### Elastic constant C12, Young's modulus, elastic constant C44 and formation energy for crystals that contain thallium

Calculated values (PBE, GPAW 26.7.0) of the elastic constant C12, Young's modulus, elastic constant C44 and formation energy are tabulated for 8 crystals that contain thallium.

```
crystal,structure,C12 (GPa),Young's modulus (GPa),C44 (GPa),formation energy (eV/atom)
Tl3ICl2,P-6m2,14,13.7,6.90,-0.9221
TlPbI3,cubic perovskite,4,14.4,1.90,-0.6474
Tl3Br2Cl,P-6m2,13,14.8,7.90,-0.9521
HfTl2As2S6,P-3,27,34.9,9.33,-0.6270
LuTl3,Cu3Au type,40,35.4,16.97,-0.1323
TiTl2As2S6,P-3,27,36.1,9.35,-0.5477
Li2AlTl,Heusler,31,44.8,39.55,-0.1330
NbTlC2,P6_3mc,106,91.5,15.97,0.8019
```

The formation energy of NbTlC2, 0.8019 eV/atom, is the highest formation energy in the table. At the other end stands Tl3Br2Cl with -0.9521 eV/atom. A tendency is seen for the formation energy to be higher in crystals whose elastic constant C12 is higher. Against the tendency, the formation energy of Tl3ICl2 is lower than that of TlPbI3 (-0.9221 eV/atom against -0.6474 eV/atom), although Tl3ICl2 has the higher elastic constant C12 (14 GPa against 4 GPa).